**Effective electron mass and density of crystals that contain selenium**

Below are the effective electron mass and density of 11 crystals that contain selenium. All values come from PBE+D3(BJ) calculations run in GPAW.

\begin{tabular}{lrrr}
\hline
crystal & structure & electron mass (mₑ) & density (g/cm³) \\
\hline
Al8Te4Se3S & P3m1 & 0.548 & 3.840 \\
Hf3Se2S4 & P3m1 & 0.541 & 6.759 \\
W2SeS3 & P3m1 & 0.497 & 8.365 \\
ZrSn2Se5S & P3m1 & 0.449 & 5.645 \\
W2TeSe3 & P3m1 & 0.445 & 9.736 \\
ZrSnSe4 & P3m1 & 0.429 & 5.784 \\
WTeSe & P6\_3mc & 0.422 & 9.912 \\
Sn5Se2S8 & P3m1 & 0.379 & 4.847 \\
SnSeS & Pmn2\_1 & 0.281 & 5.292 \\
As4Se3SI4 & Pm & 0.237 & 5.387 \\
Ga8TeSe7 & P3m1 & 0.099 & 5.084 \\
\hline
\end{tabular}

No clear connection between the density and the effective electron mass appears in these data. At 0.548 mₑ, the effective electron mass of Al8Te4Se3S is the largest in the table. The smallest is that of Ga8TeSe7, at 0.099 mₑ.